To get a feel for how such data can be read, we start from a table of 14 crystals that contain titanium. Their volume per atom and bulk modulus were calculated with MACE-MPA-0+D3(BJ) in MACE.

```
crystal                 volume per atom (Å³)  bulk modulus (GPa)
TiPtS4 (P3m1)                           19.1                  55
Ba3Ti2SnO9 (Amm2)                       13.5                 121
TiSn3Se5S3 (P3m1)                       23.4                  31
TiSn2SeS5 (P3m1)                        21.7                  37
ZrTiSn2S8 (P2)                          21.5                  44
Ba3HfTi2O9 (Amm2)                       13.7                 130
HfTiAs2Br2 (Pm)                         24.7                  31
Ti4SN4O (Cm)                            16.8                  26
Zr2HfTiO8 (C222)                        13.8                 166
ZrHf2Ti2S10 (C2)                        20.6                  44
Ba2TiPbO6 (Amm2)                        14.8                  96
TiSiO4 (Pmmm)                            9.2                 242
Ti4Co4SbAs3 (P-43m)                     15.1                 194
Ba4Hf2TiSnO12 (I4/mmm)                  14.1                 159
```

If we sort the table by bulk modulus, TiSiO4 comes out on top with 242 GPa, and Ti4SN4O sits at the bottom with 26 GPa. In most cases, the crystal with the higher bulk modulus of a pair is also the one whose volume per atom is smaller, so one property tends to fall as the other rises. We should not expect the rule to hold for every pair. For Ti4Co4SbAs3 and Ba3Ti2SnO9, the bulk modulus values are 194 GPa and 121 GPa, so Ti4Co4SbAs3 has the higher one, but the volume per atom values are 15.1 Å³ and 13.5 Å³, and the volume per atom of Ti4Co4SbAs3 is larger. We see the same kind of exception when we compare TiSn2SeS5 with Ti4SN4O. The bulk modulus of TiSn2SeS5 is higher, 37 GPa rather than 26 GPa, but its volume per atom is larger, with 21.7 Å³ for TiSn2SeS5 and 16.8 Å³ for Ti4SN4O. Averaged over the 6 crystals that contain sulfur, the bulk modulus is 40 GPa. For all the other crystals, the average is 142 GPa.

We should add that calculations alone do not show whether all of these crystals can be made. Several of them are so far purely theoretical.